# A table of crystals that contain arsenic with their mean nearest-neighbour distance, elastic constant C44 and transverse speed of sound

The table below lists the mean nearest-neighbour distance, elastic constant C44 and transverse speed of sound of 9 crystals that contain arsenic, as calculated with MACE-MPA-0+D3(BJ) in MACE. These calculations say nothing about whether all of the crystals can be made. Some are purely hypothetical and exist only on paper.

```
crystal	structure	mean nearest-neighbour distance (Å)	C44 (GPa)	transverse speed of sound (km/s)
Al2AsP	R3m	2.38	34.00	3.5
Li2TaAsO6	R3	1.91	28.67	2.9
CuSiAsS	R3m	2.21	27.63	2.7
GaAs	zinc blende	2.46	48.88	2.6
Ga4SbAs2P	P3m1	2.45	29.47	2.6
In5AsP4	I-4m2	2.57	37.72	2.3
Ga6As5N	P3m1	2.33	27.48	2.3
GaIn3Sb2As2	P-4m2	2.66	30.91	1.9
SbAsTe2Se	R3m	2.88	21.19	1.6
```

On the whole, crystals with a larger mean nearest-neighbour distance have a lower transverse speed of sound. One exception is Al2AsP. Its mean nearest-neighbour distance of 2.38 Å exceeds the 2.21 Å of CuSiAsS, while its transverse speed of sound, at 3.5 km/s, is higher than that of CuSiAsS, at 2.7 km/s. Of the crystals in the table, SbAsTe2Se has the largest mean nearest-neighbour distance, at 2.88 Å, and Li2TaAsO6 the smallest, at 1.91 Å.